Table of ionisation energy, minimum direct gap and electron affinity for films that contain cadmium

For 14 films that contain cadmium, PBE calculations in GPAW 26.7.0 yield the ionisation energy, minimum direct gap and electron affinity shown in the table. Before these runs, r2SCAN relaxes each crystal structure.

| crystal | crystal structure | film | ionisation energy (eV) | minimum direct gap (eV) | electron affinity (eV) |
|---|---|---|---|---|---|
| CdSiBi2(110) | I-42d | 11.5 Å | 4.1 | 0.37 | 3.94 |
| CdO(110) | zinc blende | 7.2 Å | 5.7 | 0.63 | 5.03 |
| Tl2CdGeTe4(100) | I-42m | 12.5 Å | 5.3 | 0.83 | 4.45 |
| HgCdTe2(11-20) | R3m | 9.4 Å | 5.1 | 1.04 | 4.02 |
| CdHgS2(100) | Pca2_1 | 7.2 Å | 5.8 | 1.37 | 4.45 |
| ZnCdSe2(11-20) | P3m1 | 12.4 Å | 5.7 | 1.49 | 4.20 |
| ZnCdTeSe(11-20) | R3m | 8.6 Å | 5.5 | 1.50 | 3.97 |
| CdS(110) | zinc blende | 12.4 Å | 6.0 | 1.50 | 4.48 |
| Cd2Sn3O8(100) | C2/m | 10.6 Å | 6.3 | 1.63 | 4.63 |
| ZnCdTe2(11-20) | P3m1 | 8.8 Å | 5.4 | 1.84 | 3.52 |
| MgCd2Te2Se(010) | Cm | 4.5 Å | 5.7 | 2.28 | 3.43 |
| ZnCd2Te3(100) | Imm2 | 4.5 Å | 5.3 | 2.30 | 3.01 |
| MgCdSeS(11-20) | P3m1 | 6.3 Å | 6.2 | 2.43 | 3.76 |
| CsCdBr3(10-10) | P6_3/mmc | 19.8 Å | 5.7 | 3.03 | 2.71 |

The minimum direct gap and the electron affinity mostly move in opposite directions across the table. The trend fails for Cd2Sn3O8(100) against CdSiBi2(110): Cd2Sn3O8(100) leads in minimum direct gap (1.63 eV against 0.37 eV), but its electron affinity is larger (4.63 eV against 3.94 eV). The minimum direct gap ranges from 0.37 eV for CdSiBi2(110) up to 3.03 eV for CsCdBr3(10-10).